This table holds calculated band gap and formation energy for 9 crystals of space group P2_1/m. The method was PBEsol, run in CP2K.

```
crystal	band gap (eV)	formation energy (eV/atom)
CsPH2O4	5.182	-1.899
BaTeO3	2.533	-1.832
CsAsH2O4	3.804	-1.346
PbTeO3	2.148	-1.002
CdPbO2	0.899	-0.921
ZrTi3Si4	0.000	-0.871
NiPt3Si4	0.000	-0.688
GeSn2N4	0.337	0.213
SiGe2Sb4	0.000	0.305
```

Here formation energy and band gap mostly move in opposite directions. A higher formation energy usually comes with a smaller band gap. GeSn2N4 is an exception. Its formation energy is higher than that of ZrTi3Si4 (0.213 eV/atom against -0.871 eV/atom). Yet its band gap is larger: 0.337 eV against 0.000 eV. 5 crystals in the table contain oxygen. Their mean formation energy is -1.400 eV/atom. The rest average -0.260 eV/atom.

PBEsol usually gives band gaps that are smaller than those measured.